### Ionisation energy, electron affinity, surface energy and band gap calculated for films that contain oxygen

The table gives the ionisation energy, electron affinity, surface energy and band gap calculated for 8 films that contain oxygen. The calculations were performed with GPAW 26.7.0 with local orbitals at the PBE level.

| crystal | crystal structure | film | ionisation energy (eV) | electron affinity (eV) | surface energy (J/m²) | band gap (eV) |
|---|---|---|---|---|---|---|
| MgSiO3(100) | C2/m | 15.6 Å | 6.5 | 3.58 | 1.135 | 2.96 |
| GePbO4(010) | Cmmm | 6.9 Å | 7.4 | 7.06 | 0.564 | 0.37 |
| ZrO2(100) | P4_2/nmc | 9.0 Å | 5.2 | 2.45 | 1.528 | 2.76 |
| WPbO4(001) | I4_1/a | 12.2 Å | 7.3 | 4.15 | 0.286 | 3.13 |
| TaPO(010) | P2_1/c | 5.7 Å | 4.9 | 4.72 | 1.137 | 0.15 |
| Ge2N2O(010) | Cmc2_1 | 5.8 Å | 6.2 | 4.64 | 1.443 | 1.61 |
| TeO2(010) | P2_12_12_1 | 7.7 Å | 5.3 | 2.36 | 0.412 | 2.92 |
| MgZnO2(11-20) | P3m1 | 8.2 Å | 5.8 | 3.76 | 1.283 | 2.05 |

A tendency for the electron affinity to be smaller in crystals whose band gap is larger can be seen in the table. Contrary to this tendency, WPbO4(001) has a larger band gap than ZrO2(100) (3.13 eV against 2.76 eV), while its electron affinity is larger (4.15 eV against 2.45 eV). The largest band gap in the table is found for WPbO4(001) (3.13 eV), and the smallest for TaPO(010) (0.15 eV).